This table gives band gap, electron affinity and ionisation energy for 14 films with (100) faces. None of these values are measured. They come from PBE calculations carried out in GPAW.

| crystal | crystal structure | film | band gap (eV) | electron affinity (eV) | ionisation energy (eV) |
|---|---|---|---|---|---|
| Pb3TeSe2(100) | Immm | 4.5 Å | 1.1 | 3.478 | 4.61 |
| GaInTeSe(100) | C2 | 8.4 Å | 0.9 | 4.008 | 4.93 |
| SiGe(100) | Pnma | 13.1 Å, H-capped | 0.5 | 3.866 | 4.37 |
| Cd3TeSeS(100) | Imm2 | 6.6 Å | 1.2 | 4.167 | 5.38 |
| Zn4CdSe4S(100) | Imm2 | 6.1 Å | 1.8 | 3.920 | 5.76 |
| ZrO2(100) | P4_2/mnm | 7.4 Å | 3.5 | 3.930 | 7.42 |
| YInN2(100) | P4/nmm | 6.9 Å | 0.3 | 3.620 | 3.87 |
| TiBrCl(100) | P4/nmm | 11.5 Å | 0.5 | 3.879 | 4.42 |
| HfTiO4(100) | I-4m2 | 5.9 Å | 2.6 | 4.064 | 6.62 |
| MgTaNbO6(100) | P4_2nm | 7.2 Å | 2.8 | 5.128 | 7.91 |
| CsPbBr3(100) | I4/mcm | 12.5 Å | 2.3 | 3.627 | 5.91 |
| MgZnF4(100) | Cmmm | 6.7 Å | 4.4 | 4.778 | 9.15 |
| MgZnO2(100) | Ama2 | 4.9 Å | 1.8 | 3.514 | 5.36 |
| Zn3SO2(100) | Imm2 | 5.2 Å | 1.9 | 4.126 | 5.99 |

The electron affinity and the ionisation energy tend to go together in this table: a larger electron affinity usually comes with a higher ionisation energy. Compare GaInTeSe(100) with CsPbBr3(100). Although GaInTeSe(100) has the larger electron affinity (4.008 eV versus 3.627 eV), its ionisation energy of 4.93 eV is lower than the 5.91 eV of CsPbBr3(100). ZrO2(100) and TiBrCl(100) have nearly the same electron affinity (3.930 eV and 3.879 eV) but clearly different ionisation energies: 7.42 eV and 4.42 eV.